# Calculated formation energy, mean nearest-neighbour distance and density of crystals that contain indium

We start from a table of 7 crystals that contain indium. For each one it gives the formation energy, mean nearest-neighbour distance and density, as calculated with PBE+D3(BJ) in CP2K.

```
crystal           formation energy (eV/atom)  mean nearest-neighbour distance (Å)  density (g/cm³)
GaIn3P4 (Amm2)                         -0.23                                 2.46             4.59
AlGaInAs3 (P3m1)                       -0.28                                 2.49             4.86
In6SbAs5 (P3m1)                        -0.13                                 2.66             5.50
GaInTe2 (P6_3mc)                       -0.38                                 2.70             5.53
InBSb2 (P-4m2)                          0.42                                 2.48             5.92
Li2In3Ag3 (Cm)                         -0.19                                 2.84             7.75
InAuO (Cmme)                           -0.23                                 2.14             8.86
```

The largest mean nearest-neighbour distance in the table is that of Li2In3Ag3, at 2.84 Å. At the other end stands InAuO, with 2.14 Å. If we sort the crystals by mean nearest-neighbour distance, the formation energy goes up and down without a clear pattern. AlGaInAs3 and InBSb2 have nearly the same mean nearest-neighbour distance (2.49 Å and 2.48 Å), but clearly different formation energies (-0.28 eV/atom and 0.42 eV/atom).